### Point defects in crystals that contain titanium: density of states near the Fermi level and outward shift of the neighbours

The values in the following table are density of states near the Fermi level and outward shift of the neighbours for 11 point defects in crystals that contain titanium, all computed with PBE in VASP 6.6.1.

| crystal | crystal structure | defect | DOS within 0.4 eV of the Fermi level (states/eV per atom) | mean outward shift of neighbours (Å) |
|---|---|---|---|---|
| ZrTiN2 | R-3m | Zr-on-Ti antisite, cell of 28 atoms | 0.398 | 0.05 |
| Ti | hcp | Ti vacancy, cell of 35 atoms | 1.301 | -0.01 |
| Zr3TiN4 | Pm-3m | Zr-on-Ti antisite, cell of 32 atoms | 0.364 | 0.04 |
| TiTaNbC3 | P3m1 | Nb-on-Ti antisite, cell of 24 atoms | 0.344 | 0.02 |
| TiAl2 | Cmmm | Ti vacancy, cell of 35 atoms | 0.521 | -0.03 |
| TiMoSi2 | Pmn2_1 | Si-on-Ti antisite, cell of 32 atoms | 0.582 | 0.00 |
| Hf2TiCN2 | P-3m1 | N vacancy, cell of 23 atoms | 0.345 | 0.07 |
| Ti3Nb3Al2C4 | P-3m1 | Ti-on-Al antisite, cell of 48 atoms | 0.385 | 0.01 |
| HfTi4N5 | C2/m | Ti vacancy (site 1 of 2), cell of 29 atoms | 0.315 | 0.08 |
| Ti3CN2 | P-3m1 | N vacancy, cell of 23 atoms | 0.378 | 0.07 |
| TiRu | CsCl type | Ti vacancy, cell of 31 atoms | 0.381 | 0.02 |

Broadly, a larger outward shift of the neighbours comes with a lower density of states near the Fermi level in this table, although the pattern is not strict. The N vacancy in Ti3CN2 and the Nb-on-Ti antisite in TiTaNbC3 go against this tendency. The N vacancy in Ti3CN2 has the larger outward shift of the neighbours (0.07 Å against 0.02 Å), yet its density of states near the Fermi level is higher (0.378 states/eV per atom against 0.344 states/eV per atom). A further exception is the Zr-on-Ti antisite in ZrTiN2 compared with the Ti vacancy in TiRu. Although the Zr-on-Ti antisite in ZrTiN2 has a larger outward shift of the neighbours (0.05 Å versus 0.02 Å), its density of states near the Fermi level of 0.398 states/eV per atom is higher than the 0.381 states/eV per atom found for the Ti vacancy in TiRu. The Ti vacancy in HfTi4N5 has the largest outward shift of the neighbours here, at 0.08 Å, and the Ti vacancy in TiAl2 the smallest, at -0.03 Å.